Listed: net spin moment per atom, density, degree of spin polarisation near the Fermi level and volume per atom of 12 crystals that contain platinum, computed with rev-vdW-DF2 in VASP 6.6.1.

```
crystal      structure  net moment per atom (μB)  density (g/cm³)  degree of spin polarisation (%)  volume per atom (Å³)
MnPtGe        P4_2/mmc                     1.343            10.16                            12.47                  17.6
FePt3       Cu3Au type                     1.067            18.12                            38.20                  14.7
VPtTe4            P2/m                     0.261             8.11                            48.38                  25.8
NiPt3       Cu3Au type                     0.250            18.65                            39.54                  14.3
VPtTe2Se2         P2/m                     0.245             7.73                            45.22                  23.6
ZrPtMoSe6           R3                     0.221             6.96                            66.01                  22.7
VPtSe2S2         P-3m1                     0.204             6.69                            72.20                  19.4
VPtSe3S           P3m1                     0.203             7.09                            75.90                  20.1
VPtSe2S2          P3m1                     0.188             6.69                            71.40                  19.4
VPtS4            P-3m1                     0.175             5.73                            68.42                  18.1
VPt2Te3Se3        P3m1                     0.169             8.48                            62.90                  23.1
PtReSnS6          P3m1                     0.093             6.47                            70.99                  19.8
```

Where the degree of spin polarisation near the Fermi level is higher, the density is usually lower. The trend is not followed by VPtSe3S and VPtS4. The degree of spin polarisation near the Fermi level of VPtSe3S is higher (75.90 %, against 68.42 % for VPtS4), while the density of VPtSe3S, at 7.09 g/cm³, is higher than the 5.73 g/cm³ of VPtS4. Averaged over the 7 crystals that contain vanadium, the density is 7.22 g/cm³. Over the remaining crystals it is 12.07 g/cm³. It is not shown by calculations of this kind that all these crystals can be made. Some have only been described on paper.